# Minimum direct gaps of crystals that contain sulfur

Calculations with PBE in CP2K 2026.2 gave the minimum direct gaps listed here for 8 crystals that contain sulfur. The crystal structures were relaxed beforehand with PBE+D3(BJ). The mean atomic mass is not a calculated result but follows from the formula.

\begin{tabular}{lrrr}
\hline
crystal & structure & minimum direct gap (eV) & mean atomic mass (u) \\
\hline
CrMoSO5 & Pm & 1.2 & 32.50 \\
MoS2 & R3m & 1.8 & 53.36 \\
RuS2 & Pa-3 & 0.8 & 55.06 \\
WMoTeS3 & P3m1 & 0.7 & 83.93 \\
Hf3TiSe4S4 & P3m1 & 0.3 & 85.62 \\
W3MoSe3S5 & Cm & 1.3 & 87.06 \\
Re3S4Cl & P-1 & 1.3 & 90.29 \\
W4Se7S & P3m1 & 1.1 & 110.02 \\
\hline
\end{tabular}

- Within this table, the minimum direct gap does not follow the mean atomic mass in any clear way.
- The minimum direct gap is largest for MoS2 (1.8 eV) and smallest for Hf3TiSe4S4 (0.3 eV).
- Hf3TiSe4S4 and W3MoSe3S5 show that a similar mean atomic mass need not mean a similar minimum direct gap. The mean atomic masses are 85.62 u and 87.06 u, the minimum direct gaps 0.3 eV and 1.3 eV.